This entry collects density of states near the Fermi level and substitution energy of 12 point defects in crystals that contain palladium, each obtained with r2SCAN in VASP.

```
crystal,crystal structure,defect,DOS within 0.4 eV of the Fermi level (states/eV per atom),substitution energy (eV)
TiPdGe,P-62m,"Sn-doped, cell of 27 atoms",0.59,0.83
LiPd2Sn,Heusler,"Fe-doped, cell of 32 atoms",0.39,1.66
Pd,fcc,"Zr-doped, cell of 27 atoms",1.42,-4.24
V3Pd,Pm-3n,"Mo-doped, cell of 32 atoms",1.26,0.36
Pd2Si,P-62m,"Ni-doped, cell of 27 atoms",0.22,0.28
TaPd3,I4/mmm,"Pt-doped, cell of 36 atoms",0.37,-0.53
AlPd,P2_13,"Pt-doped, cell of 32 atoms",0.26,-0.47
Ti2PdPt9,P4/mmm,"Ni-doped, cell of 24 atoms",0.74,0.47
TiPd3,P6_3/mmc,"Nb-doped, cell of 48 atoms",0.49,1.05
Ni4Pd3SiGe4,I4mm,"In-doped, cell of 24 atoms",0.45,1.29
Y3Pd4,R-3,"Ni-doped, cell of 28 atoms",0.49,1.24
BaPd2As2,I4/mmm,"K-doped, cell of 25 atoms",0.49,1.81
```

Knowing the density of states near the Fermi level of a crystal here says little about its substitution energy. The densities of states near the Fermi level span 0.22 states/eV per atom (Ni-doped Pd2Si) to 1.42 states/eV per atom (Zr-doped Pd).

Only neutral defects are considered. The pure elements serve as the source and sink for added or removed atoms.